Table of densities for crystals that contain tungsten

In GPAW 26.7.0, we ran PBEsol calculations on 16 crystals that contain tungsten. The table holds the resulting densities. The mean atomic mass follows from the formula of each crystal, so it is not a calculated result.

```
crystal           mean atomic mass (u)  density (g/cm³)
Ta3W5 (Pmmm)                    182.76           18.619
NiW3 (Fm-3m)                    152.55           17.414
HfW (CsCl type)                 181.17           16.742
Ta2NbRu4W (P4mm)                130.37           14.127
Zr3W3C5 (Cm)                     80.48           10.934
W2MoSiGe5 (C2)                   94.98           10.767
WMo6C7 (P-6m2)                   60.26            9.849
TiWSi (P-62m)                    86.60            9.717
TiWSi2Ge2 (P4mm)                 72.19            8.309
ReW2MoO12 (P4mm)                 52.61            6.384
NaLaW2Se8 (I-4)                  96.78            5.881
WTeO6 (Cmmm)                     50.93            5.787
Sr3WO6 (R-3)                     54.27            5.698
Ti2Al5W (Pmm2)                   51.81            5.579
RuWMoO9 (P4mm)                   43.74            5.438
Ca3WO6 (Fm-3m)                   40.01            4.891
```

The highest density in the table belongs to Ta3W5 and the lowest density to Ca3WO6. The mean atomic mass and the density tend to move together in this table, although not every pair of crystals follows the pattern. NaLaW2Se8 and WMo6C7 go against this tendency. The mean atomic mass is 96.78 u for NaLaW2Se8 and 60.26 u for WMo6C7, so it is higher for NaLaW2Se8, but the density of NaLaW2Se8 is lower: 5.881 g/cm³ compared with 9.849 g/cm³. Because density equals the mean atomic mass divided by the volume per atom, NaLaW2Se8 can be less dense than WMo6C7 despite its heavier atoms. Its volume per atom is 27.326 Å³, against 10.160 Å³ for WMo6C7. The 5 crystals that contain oxygen have a mean density of 5.640 g/cm³, the others one of 11.631 g/cm³.